**Table of maximum atomic spin moment, substitution energy and distance to the site's neighbours for indium-doped crystals**

Below you find the maximum atomic spin moment, substitution energy and distance to the site's neighbours of 8 indium-doped crystals. None of these values were measured. They were calculated with PBE in VASP.

```
crystal,crystal structure,defect,max. spin moment of an atom (μB),substitution energy (eV),mean distance to neighbours (Å)
Sr3CrN3,P6_3/m,"In-doped, cell of 28 atoms",0.1,2.770,2.18
HfGeO4,I4_1/a,"In-doped, cell of 24 atoms",0.1,2.739,2.05
Mg2SnO4,Imma,"In-doped, cell of 28 atoms",0.2,2.406,2.18
MgZnSn2O6,R3,"In-doped, cell of 40 atoms",0.1,2.143,2.21
AlFe3,Fm-3m,"In-doped, cell of 32 atoms",2.4,1.788,2.58
MnPt3,Cu3Au type,"In-doped, cell of 32 atoms",3.8,0.104,2.83
Cr2CuSe4,spinel,"In-doped, cell of 28 atoms",2.9,-0.380,2.59
CoCl2,I-42d,"In-doped, cell of 30 atoms",2.3,-0.531,2.50
```

There is a tendency in the table. Crystals with a higher substitution energy generally show a smaller distance to the site's neighbours. It holds for most crystals, but not necessarily for all. Be careful with this trend. For In-doped MnPt3, the substitution energy is 0.104 eV and the distance to the site's neighbours is 2.83 Å. For In-doped CoCl2, the substitution energy is −0.531 eV and the distance to the site's neighbours is 2.50 Å. Here the higher substitution energy comes with a distance to the site's neighbours that is larger. Which crystal has the highest substitution energy? The answer is In-doped Sr3CrN3, with 2.770 eV. The lowest substitution energy is found for In-doped CoCl2, with −0.531 eV.

The defects are neutral. Their energies refer to exchanging atoms with the pure elements.